Crystals that contain lanthanum, calculated density, mean nearest-neighbour distance and formation energy

Calculations with PBEsol in VASP gave the density, mean nearest-neighbour distance and formation energy of 11 crystals that contain lanthanum, which are listed here. Unlike the other columns, the mean atomic mass follows directly from the formula.

| crystal | mean atomic mass (u) | density (g/cm³) | mean nearest-neighbour distance (Å) | formation energy (eV/atom) |
|---|---|---|---|---|
| La3Ag (P6_3/mmc) | 131.15 | 7.554 | 3.2387 | -0.020 |
| La3Zn2Tl (P-3m1) | 125.31 | 7.751 | 3.2263 | -0.322 |
| LaGe (Cmcm) | 105.77 | 6.197 | 3.0957 | -0.498 |
| LaHg5 (P6/mmm) | 190.31 | 12.745 | 3.0265 | -0.232 |
| LaGaNi4 (P-6m2) | 73.90 | 8.503 | 2.4973 | -0.421 |
| LaCo3Si2 (P6/mmm) | 61.98 | 7.364 | 2.4337 | -0.671 |
| La2H2C (I-4m2) | 58.37 | 3.852 | 2.3893 | -0.083 |
| K2LaNdO4 (I-4m2) | 53.17 | 5.125 | 2.3701 | -2.587 |
| KLaCd2O4 (P4/mmm) | 58.35 | 6.047 | 2.3219 | -1.737 |
| La4Zr3O12 (R-3) | 53.75 | 6.606 | 2.1394 | -3.571 |
| LaYTi2O6 (P4/mmm) | 41.95 | 5.991 | 2.0947 | -3.223 |

Where the mean nearest-neighbour distance is larger, the mean atomic mass is usually higher as well. The tendency does not hold for La3Zn2Tl and LaHg5. Although La3Zn2Tl has the larger mean nearest-neighbour distance, 3.2263 Å compared with 3.0265 Å, its mean atomic mass of 125.31 u is lower than the 190.31 u of LaHg5.